## Computed maximum atomic spin moment, formation energy and volume per atom for selected crystals that contain tellurium

The values in the table were not taken from experiment but calculated with rev-vdW-DF2 in VASP 6.6.1: they gave the maximum atomic spin moment, formation energy and volume per atom of 9 crystals that contain tellurium.

```
crystal            max. spin moment of an atom (μB)  formation energy (eV/atom)  volume per atom (Å³)
Mn2TeSeS2 (Pm)                                  2.7                     -0.5089                  19.9
VCrTe4 (P-6m2)                                  0.8                     -0.1807                  24.3
FeTe2 (P-3m1)                                   1.1                     -0.0864                  22.8
VCoTe4 (P-6m2)                                  0.7                     -0.1875                  24.2
ReWTe4 (P-3m1)                                  0.6                      0.0890                  25.6
TiMo3Te3S5 (P3m1)                               0.2                     -0.7432                  20.4
NbFeTe4 (P2/m)                                  0.8                     -0.1888                  25.4
Cr2TeSe2 (R3m)                                  3.0                     -0.2929                  21.3
MnBiTe3 (C2/m)                                  2.9                     -0.0893                  29.9
```

- As a rule, though not without exceptions, the crystals with the larger volume per atom were also those with the higher formation energy.
- For NbFeTe4 compared with FeTe2, the tendency was reversed. The volume per atom was 25.4 Å³ against 22.8 Å³, while the formation energy was -0.1888 eV/atom against -0.0864 eV/atom, so NbFeTe4 had the larger volume per atom and still the lower formation energy.
- The largest volume per atom in the table belonged to MnBiTe3, at 29.9 Å³, while Mn2TeSeS2 had the smallest volume per atom, at 19.9 Å³.